Data set on crystals that contain palladium, with densities of states near the Fermi level

This entry records densities of states near the Fermi level of 9 crystals that contain palladium. The values were calculated with revPBE, using FLEUR MaX-R8.1. The structures used here came from an earlier relaxation with PBE. The mean atomic mass was not calculated but followed from the formula.

| crystal | structure | mean atomic mass (u) | DOS within 0.2 eV of the Fermi level (states/eV per atom) |
|---|---|---|---|
| PdPtSiGe | Pmc2_1 | 100.55 | 0.28 |
| Fe3Pd | Cu3Au type | 68.49 | 1.13 |
| NiPdPtRu3 | Pmm2 | 110.57 | 1.53 |
| LaPd2P2 | I4/mmm | 82.74 | 0.31 |
| NiPdPt2 | Pmmm | 138.82 | 1.52 |
| NiPdSi | half-Heusler | 64.40 | 0.62 |
| PdTe2 | CdI2 type | 120.54 | 0.50 |
| PdO2 | rutile | 46.14 | 0.83 |
| HgPd3C | Pm-3m | 106.37 | 0.71 |

In density of states near the Fermi level, the table spanned 0.28 states/eV per atom (PdPtSiGe) to 1.53 states/eV per atom (NiPdPtRu3). In this set, density of states near the Fermi level and mean atomic mass appeared unrelated. Averaged over the 3 crystals that contain nickel, the density of states near the Fermi level was 1.22 states/eV per atom. For the rest it was 0.63 states/eV per atom.